Table of maximum atomic spin moment and gap between filled and empty levels: point defects in crystals that contain lithium

This table collects 6 point defects in crystals that contain lithium. Their maximum atomic spin moment and gap between filled and empty levels were calculated with SIESTA at the PBE+U level. The geometries going into these calculations come from a prior relaxation with PBEsol.

| crystal | crystal structure | defect | max. spin moment of an atom (μB) | gap between filled and empty levels (eV) |
|---|---|---|---|---|
| Li2MnSiO4 | I-42m | Si-on-Mn antisite, cell of 32 atoms | 4.68 | 0.958 |
| LiSiNO | Pca2_1 | Mn-doped, cell of 32 atoms | 4.03 | 0.865 |
| Li4CrMoO8 | Amm2 | Cr-on-Li antisite (site 2 of 3), cell of 28 atoms | 3.07 | 0.023 |
| LiTaGeO5 | C2/c | Co-doped, cell of 32 atoms | 2.07 | 0.937 |
| Li4GeO4 | Cmcm | Sb-doped, cell of 36 atoms | 0.26 | 0.280 |
| Li2WO4 | spinel | Ta-doped, cell of 28 atoms | 0.16 | 0.000 |

Looking at gap between filled and empty levels and maximum atomic spin moment side by side, most crystals with a larger gap between filled and empty levels also show a larger maximum atomic spin moment. The trend does not hold for Co-doped LiTaGeO5 and Mn-doped LiSiNO. Co-doped LiTaGeO5 has a larger gap between filled and empty levels than Mn-doped LiSiNO (0.937 eV and 0.865 eV). Its maximum atomic spin moment of 2.07 μB is still smaller than the 4.03 μB of Mn-doped LiSiNO. Among the crystals in the table, the Si-on-Mn antisite in Li2MnSiO4 has the largest gap between filled and empty levels at 0.958 eV, and Ta-doped Li2WO4 has the smallest at 0.000 eV.